Density of states near the Fermi level and density of states at the Fermi level, crystals of two elements

The density of states near the Fermi level and density of states at the Fermi level of 19 crystals of two elements were calculated with PBE, using the unnamed plane-wave code, and are given in the table.

```
crystal    structure  DOS within 0.2 eV of the Fermi level (states/eV per atom)  DOS at the Fermi level (states/eV per atom)
GeSn     zinc blende                                                        0.1                                         0.05
Ag2F       CdI2 type                                                        0.1                                         0.13
GeSn            R-3m                                                        0.2                                         0.18
MgZn2    cubic Laves                                                        0.3                                         0.25
ZrN        rock salt                                                        0.3                                         0.35
CuSn       NiAs type                                                        0.3                                         0.33
PtSn       NiAs type                                                        0.4                                         0.39
TaZn2    cubic Laves                                                        0.4                                         0.39
CdTe       rock salt                                                        0.4                                         0.52
Al4Ni3          C2/m                                                        0.5                                         0.53
WN           WC type                                                        0.5                                         0.51
NbW             Cmmm                                                        0.7                                         0.62
TaW             Cmmm                                                        0.8                                         0.77
RuSi2       fluorite                                                        0.8                                         0.90
FeCo            Cmmm                                                        0.8                                         0.84
MoN        rock salt                                                        0.9                                         0.89
TaMn            Cmmm                                                        1.0                                         1.00
TiMo            Cmmm                                                        1.2                                         1.20
TaNb            Cmmm                                                        1.4                                         1.43
```

Density of states at the Fermi level tends to be higher where density of states near the Fermi level is higher. WN and CdTe go against this: WN has the higher density of states near the Fermi level (0.5 states/eV per atom against 0.4 states/eV per atom) but the lower density of states at the Fermi level (0.51 states/eV per atom against 0.52 states/eV per atom).